# The mean nearest-neighbour distance and band gap of crystals that contain phosphorus

For 7 crystals that contain phosphorus, the table gives the mean nearest-neighbour distance and band gap as LDA calculations in GPAW 26.7.0 yield them.

| crystal | mean nearest-neighbour distance (Å) | band gap (eV) |
|---|---|---|
| BaCdPF (P4/nmm) | 2.6243 | 1.0 |
| AlGa5PN5 (P3m1) | 1.9739 | 0.0 |
| Al2GaSb2P (P3m1) | 2.4886 | 0.2 |
| Ga3InP4 (P-43m) | 2.3817 | 1.2 |
| ZnAlPS (R3m) | 2.2963 | 2.0 |
| Al4Sb2AsP (Pmm2) | 2.4680 | 0.6 |
| Al5GaAsPN4 (P3) | 1.9691 | 0.6 |

In this set, the band gap does not follow the mean nearest-neighbour distance in any recognizable way.